# The shear modulus and volume per atom of crystals of the Cu3Au type

The following data cover 11 crystals of the Cu3Au type. Their shear modulus and volume per atom were calculated with PBE, using Quantum ESPRESSO.

```
crystal	shear modulus (GPa)	volume per atom (Å³)
Ni3Pt	94.1	12.20
Fe3Pd	18.5	12.99
VZn3	67.3	13.92
NbRh3	148.6	14.76
AgPt3	63.4	15.95
CoAg3	31.8	16.47
Pd3Sn	57.9	16.52
ZnAu3	17.8	17.13
AuSn3	6.7	24.96
LaTl3	19.8	29.44
CaPb3	15.7	30.51
```

On the whole, a higher shear modulus goes with a smaller volume per atom. One departure from the tendency involves AgPt3 and Fe3Pd. Although AgPt3 has the higher shear modulus of the two, at 63.4 GPa against 18.5 GPa, its volume per atom of 15.95 Å³ is larger than the 12.99 Å³ of Fe3Pd. Of the crystals listed, NbRh3 has the highest shear modulus (148.6 GPa) and AuSn3 the lowest shear modulus (6.7 GPa).